The table lists densities of states near the Fermi level for 6 crystals of space group R-3m that contain mercury, calculated with LAK in VASP 6.6.1. Before the calculations, each structure was relaxed using PBEsol. The mean atomic mass is derived from the composition alone, not from the calculations.

```
crystal     DOS within 0.2 eV of the Fermi level (states/eV per atom)  mean atomic mass (u)
ZrHgH6                                                          0.212                  37.2
Hg4Sb                                                           0.358                 184.8
NiHgO2                                                          0.543                  72.8
Sr2InCdHg4                                                      0.400                 150.6
Sr2TlCdHg4                                                      0.427                 161.8
Sr2InTlHg4                                                      0.469                 162.1
```

The density of states near the Fermi level ranges from 0.212 states/eV per atom for ZrHgH6 to 0.543 states/eV per atom for NiHgO2. In this set, density of states near the Fermi level shows no clear dependence on mean atomic mass.